# Calculated elastic constant C12 and band gap of crystals of space group I4/mmm

Values of elastic constant C12 and band gap are given for 11 crystals of space group I4/mmm. All were calculated with PBE in the unnamed plane-wave code.

\begin{tabular}{lrr}
\hline
crystal & C12 (GPa) & band gap (eV) \\
\hline
Bi2SeO2 & 68 & 0.4 \\
LiAgO & 68 & 1.1 \\
YScGe & 51 & 0.0 \\
YScSi & 53 & 0.0 \\
YScPb & 47 & 0.0 \\
YScSn & 50 & 0.0 \\
Y2Al5In & 31 & 0.0 \\
Sc3InN4 & 116 & 0.7 \\
Be12Co & 29 & 0.0 \\
Ba3Sn2O7 & 57 & 1.7 \\
Sr4TaNbAl2O12 & 101 & 0.8 \\
\hline
\end{tabular}

Crystals with a larger band gap tend to have a higher elastic constant C12. An exception is Ba3Sn2O7: its band gap is larger than that of Sc3InN4 (1.7 eV against 0.7 eV), but its elastic constant C12 is lower (57 GPa against 116 GPa). Along the series YScSi 53 GPa, YScGe 51 GPa, YScSn 50 GPa, YScPb 47 GPa, the elastic constant C12 decreases at each step down the group. Averaged over the 5 crystals that contain yttrium, the elastic constant C12 is 46 GPa. Over the others it is 73 GPa.